Crystals of three elements and their static permittivity and density

This table covers 9 crystals of three elements. For each, it gives the static permittivity and density. We calculated them with PBEsol in VASP.

```
crystal          static relative permittivity  density (g/cm³)
Mg5Te4Se (I-4)                              8              3.7
MgBe3O4 (Pm)                                8              3.0
AlPO4 (I-4)                                 4              2.1
BeSiN2 (I-42d)                              9              3.2
CsLaS2 (R-3m)                              13              4.4
LiGaO2 (Pna2_1)                             7              4.2
BaCd3F8 (Pm-3m)                             9              6.0
AlGaO3 (R32)                               13              5.3
Mg3ZnF8 (Pmmm)                              6              3.6
```

- There is a trend between the static permittivity and the density. Crystals with a higher static permittivity mostly show a higher density.
- An exception is BeSiN2. Its static permittivity of 9 is higher than the 7 of LiGaO2. Its density of 3.2 g/cm³ is lower than the 4.2 g/cm³ of LiGaO2.
- Of all crystals here, BaCd3F8 has the highest density, with 6.0 g/cm³. At the other end is AlPO4, with 2.1 g/cm³.